**Defect formation energy and maximum shift of a host atom across point defects in crystals that contain beryllium, calculated values**

For 13 point defects in crystals that contain beryllium I calculated the defect formation energy and maximum shift of a host atom with MACE-MPA-0 in MACE. The results are in the table that follows.

```
crystal      crystal structure                                                                  defect  defect formation energy (eV)  max. shift of a host atom (Å)
Be4NiSi                  F-43m                                            Ni vacancy, cell of 23 atoms                           2.3                           0.02
K2Be2AsP                 P-6m2                                     Be-on-As antisite, cell of 24 atoms                           4.3                           0.03
BeSe               zinc blende                                       Li interstitial, cell of 33 atoms                           0.2                           0.12
NaBeSb                P6_3/mmc  Sb vacancy, −1.6% biaxial strain in the (0001) plane, cell of 23 atoms                           3.8                           0.19
BeAuSb                  Cmc2_1                                     Au-on-Sb antisite, cell of 24 atoms                           0.6                           0.20
Be5SO4                     R3m                              Be vacancy (site 1 of 5), cell of 39 atoms                           4.4                           0.21
Be3CdSe3S                  R3m                                            Cd vacancy, cell of 31 atoms                           1.3                           0.22
HfTi3Be4Si4               P2/m                              Si vacancy (site 2 of 2), cell of 23 atoms                           2.5                           0.23
CaBe2As2                 P-3m1                                       Ca interstitial, cell of 46 atoms                           0.9                           0.25
Be3CdHgSe5                Imm2                                     Se-on-Hg antisite, cell of 50 atoms                           1.3                           0.29
Na2Be3S4                 P-6m2                               S vacancy (3-fold site), cell of 26 atoms                           4.6                           0.31
BeGeTeC             I2_12_12_1     Be vacancy, +3% biaxial strain in the (010) plane, cell of 31 atoms                           1.3                           0.35
CaBe2Ge2                P4/nmm                                       Ca interstitial, cell of 31 atoms                           4.1                           1.32
```

The defect formation energy ranges from 0.2 eV for the Li interstitial in BeSe to 4.6 eV for the S vacancy in Na2Be3S4. Knowing the defect formation energy of a crystal in this set tells me little about its maximum shift of a host atom. The 3 crystals that contain selenium have a mean defect formation energy of 0.9 eV. For the others the mean is 2.9 eV.